### Calculated maximum atomic spin moment and gap between filled and empty levels of point defects in crystals that contain carbon

The data cover 12 point defects in crystals that contain carbon. Their maximum atomic spin moment and gap between filled and empty levels were computed in the unnamed plane-wave code at the r2SCAN level.

```
crystal  crystal structure                                     defect  max. spin moment of an atom (μB)  gap between filled and empty levels (eV)
LaCO                  C2/m                 Ti-doped, cell of 24 atoms                             0.062                                       0.2
Si4SnC5              I-4m2  C vacancy (site 1 of 3), cell of 49 atoms                             0.072                                       0.2
C                        –                             3.12% P, sheet                             0.077                                       0.5
ZnCO3                 R-3c               Zn vacancy, cell of 39 atoms                             0.080                                       0.0
ZnCN2                I-42d                 Ga-doped, cell of 48 atoms                             0.192                                       0.9
TiSi2C3              I-4m2               Ti vacancy, cell of 53 atoms                             0.233                                       0.0
HfSiC2                 R3m               Si vacancy, cell of 27 atoms                             0.309                                       0.0
MgCN2             P6_3/mmc                 Au-doped, cell of 72 atoms                             0.425                                       0.6
SiC               wurtzite                                   4.17% Au                             0.426                                       0.5
CsCSN                 Pnma                 Ga-doped, cell of 32 atoms                             0.579                                       1.2
NiCN2                 Cmcm                 As-doped, cell of 32 atoms                             1.549                                       0.8
CuBC4N4              P-43m                 Co-doped, cell of 40 atoms                             1.982                                       0.0
```

The maximum atomic spin moment ranges from 0.062 μB for Ti-doped LaCO to 1.982 μB for Co-doped CuBC4N4. These data show no clear dependence of the maximum atomic spin moment on the gap between filled and empty levels. For the 5 crystals that contain nitrogen, the maximum atomic spin moment averages 0.945 μB. For all others it averages 0.180 μB.